None of the numbers below were measured. The electron affinity, ionisation energy, mean nearest-neighbour distance and minimum direct gap of these 15 single layers that contain chlorine were calculated with PBEsol in Quantum ESPRESSO 7.5.

```
crystal  electron affinity (eV)  ionisation energy (eV)  mean nearest-neighbour distance (Å)  minimum direct gap (eV)
MgCl2                      2.19                    8.23                                2.498                      6.0
CaCdCl4                    3.89                    7.99                                2.651                      4.2
ZnCdCl4                    3.66                    7.76                                2.487                      4.1
ZnCl2                      3.10                    7.73                                2.446                      4.6
ZnGeCl6                    5.01                    7.65                                2.325                      2.6
HgCl2                      5.13                    7.59                                2.509                      2.5
CdHgCl4                    4.86                    7.57                                2.639                      2.7
NaBiCl4                    4.73                    7.51                                2.714                      3.0
LiBiCl4                    4.60                    7.42                                2.633                      3.1
KBiCl4                     4.74                    7.42                                2.760                      2.8
PbCl2                      4.29                    7.24                                2.894                      3.6
AgCl                       4.94                    6.81                                2.615                      1.9
SnCl2                      4.39                    6.61                                2.846                      3.0
NiRuCl6                    5.84                    6.26                                2.276                      0.4
TiRuCl6                    5.02                    5.91                                2.355                      1.0
```

No crystal in the table exceeds the electron affinity of NiRuCl6, at 5.84 eV, and none falls below that of MgCl2, at 2.19 eV. The electron affinity generally moves against the minimum direct gap. Crystals with a larger minimum direct gap mostly show a smaller electron affinity, even if not all of them do. The trend does not hold for CaCdCl4 and ZnCdCl4. With 4.2 eV against 4.1 eV, CaCdCl4 is the one whose minimum direct gap is larger, but its electron affinity is larger (3.89 eV against 3.66 eV).